**Crystals of space group R3m: elastic constant C44, shear modulus, mean nearest-neighbour distance and elastic constant C13**

UPET calculations at the PET-OMAD-S level gave the elastic constant C44, shear modulus, mean nearest-neighbour distance and elastic constant C13 of 12 crystals of space group R3m shown in the table.

```
crystal     C44 (GPa)  shear modulus (GPa)  mean nearest-neighbour distance (Å)  C13 (GPa)
GaB4P2N3        126.9               126.15                                1.664       89.4
BaTiO3           40.2                53.71                                2.052       36.9
Al5B2P7          44.0                48.87                                2.192       55.3
In5As3P2         23.1                27.03                                2.581       32.0
GeSe             39.7                26.41                                2.646       29.3
ZnInPTe          20.6                25.95                                2.460       30.1
AlAgAu           37.2                24.12                                2.651       99.9
GeSnTeS          35.5                23.70                                2.793       29.5
ZnSiSb2          20.7                18.95                                2.576       30.0
CdCu4S5          13.9                17.15                                2.250       66.3
BeHg4Te4Se       12.0                13.23                                2.651       32.7
Cd2AsCl           4.6                 8.23                                2.598       13.6
```

- Crystals with a higher elastic constant C44 mostly also have a higher shear modulus.
- AlAgAu has a higher elastic constant C44 than In5As3P2 (37.2 GPa against 23.1 GPa), but its shear modulus is lower (24.12 GPa against 27.03 GPa).
- Averaged over the 4 crystals that contain phosphorus, the elastic constant C44 is 53.7 GPa, compared with 25.5 GPa for the remaining crystals.
- GaB4P2N3 has the highest elastic constant C44 (126.9 GPa) and Cd2AsCl the lowest (4.6 GPa).